**Exercise: comparing elastic constant C12, Young's modulus, elastic constant C44 and volume per atom across crystals of space group P4/mmm**

For this exercise, 16 crystals of space group P4/mmm were calculated with PET-MAD-S 1.6 in UPET, and the table gives their elastic constant C12, Young's modulus, elastic constant C44 and volume per atom.

\begin{tabular}{lrrrr}
\hline
crystal & C12 (GPa) & Young's modulus (GPa) & C44 (GPa) & volume per atom (Å³) \\
\hline
Cs3K2Cl5 & 7.0 & 22 & 3.38 & 31.98 \\
CsRbCl2 & 8.0 & 25 & 5.75 & 32.96 \\
Cs2CuBiI6 & 10.6 & 25 & 8.66 & 42.88 \\
ScH2F & 4.0 & 71 & 15.66 & 15.26 \\
Sr2PH & 30.2 & 68 & 16.03 & 25.00 \\
TaNbGe2 & 187.9 & 142 & 16.49 & 17.81 \\
Sc2PBrCl2 & 27.3 & 101 & 24.70 & 23.96 \\
ZrSiN2 & 137.2 & 255 & 61.70 & 11.26 \\
ZnAgPt2 & 119.8 & 152 & 79.56 & 15.21 \\
TiNbAl5W & 133.8 & 135 & 80.85 & 15.95 \\
TiTaRu2 & 110.2 & 199 & 85.29 & 15.26 \\
ZrAl & 80.9 & 139 & 88.50 & 19.21 \\
Cu2RuMo & 205.8 & 111 & 90.09 & 13.25 \\
AgIr2W & 106.9 & 229 & 114.16 & 15.39 \\
Sr2VAlO6 & 111.3 & 302 & 141.51 & 11.01 \\
NbPtRh2 & 184.6 & 331 & 160.94 & 14.79 \\
\hline
\end{tabular}

The elastic constant C12 ranges from 4.0 GPa for ScH2F up to 205.8 GPa for Cu2RuMo. As a rule, the elastic constant C12 and the Young's modulus rise together here, although the rule need not hold for every pair. A case that runs against it is Cu2RuMo, whose elastic constant C12 of 205.8 GPa exceeds the 106.9 GPa of AgIr2W, while its Young's modulus of 111 GPa is lower than the value for AgIr2W, 229 GPa.